## Comparing maximum atomic spin moment and volume per atom across crystals of space group P6_3/mmc

The table gives calculated maximum atomic spin moment and volume per atom for 10 crystals of space group P6_3/mmc. The calculations were done in the unnamed code at the PBE level. The mean atomic mass in the table is not a calculated result, since it follows directly from the formula.

| crystal | max. spin moment of an atom (μB) | mean atomic mass (u) | volume per atom (Å³) |
|---|---|---|---|
| Co3W | 0.392 | 90.16 | 11.57 |
| KBa3Ru2O9 | 1.095 | 53.15 | 17.03 |
| CsNiCl3 | 1.485 | 59.59 | 28.23 |
| Nd | 3.820 | 144.24 | 34.80 |
| ScFe2 | 1.690 | 52.22 | 14.00 |
| TaFe2 | 1.363 | 97.55 | 12.97 |
| Co3Mo | 0.401 | 68.19 | 11.51 |
| NbFe2 | 1.397 | 68.20 | 13.04 |
| TaCo2 | 0.712 | 99.61 | 12.69 |
| TiFe2 | 1.677 | 53.19 | 12.74 |

When we compare the volume per atom with the maximum atomic spin moment, we see that a larger volume per atom usually comes with a larger maximum atomic spin moment. KBa3Ru2O9 and TiFe2 depart from this pattern. The volume per atom is larger for KBa3Ru2O9 (17.03 Å³) than for TiFe2 (12.74 Å³), yet the maximum atomic spin moment of KBa3Ru2O9, at 1.095 μB, is smaller than the 1.677 μB found for TiFe2. Looking at the volume per atom, the two ends are Nd (34.80 Å³) and Co3Mo (11.51 Å³).

The densities here are likely a little low, since PBE usually gives volumes a little larger than measured.